## Computed mean nearest-neighbour distance, density and density of states near the Fermi level of crystals of space group I4/mcm

The table below covers 12 crystals of space group I4/mcm. Its columns give the mean nearest-neighbour distance, density and density of states near the Fermi level. None of these values was measured. They come from r2SCAN calculations in VASP. The column for mean atomic mass needs no calculation. The formula gives it directly.

```
crystal	mean nearest-neighbour distance (Å)	density (g/cm³)	mean atomic mass (u)	DOS within 0.2 eV of the Fermi level (states/eV per atom)
CsN3	1.73	2.022	43.73	1.000
AlSe	2.55	3.692	52.98	0.063
Zr2Al	2.85	5.518	69.81	0.997
Zr2Ni	2.71	7.301	80.38	0.935
Fe2B	2.15	7.413	40.83	0.473
TiSb2	2.88	7.432	97.13	0.274
SrTaO3	2.17	8.004	63.31	0.236
NiMo2	2.48	9.927	83.53	0.980
PdPb2	2.98	12.165	173.61	0.485
Hf2Co	2.67	13.025	138.64	0.940
Ta2Ni	2.56	15.032	140.20	0.882
W2B	2.38	17.034	126.16	0.530
```

Compare the density with the mean atomic mass. On the whole, a higher density comes with a higher mean atomic mass. Compare W2B with PdPb2. The density is 17.034 g/cm³ for W2B and 12.165 g/cm³ for PdPb2. By the tendency, you would expect the opposite of what we find: the mean atomic mass of W2B is lower, 126.16 u against 173.61 u. The crystal PdPb2 has heavier atoms than W2B, yet a lower density. The reason is space. Each atom in PdPb2 has a volume of 23.70 Å³, while in W2B it is 12.30 Å³. Of all crystals here, W2B has the highest density: 17.034 g/cm³. CsN3 has the lowest density: 2.022 g/cm³.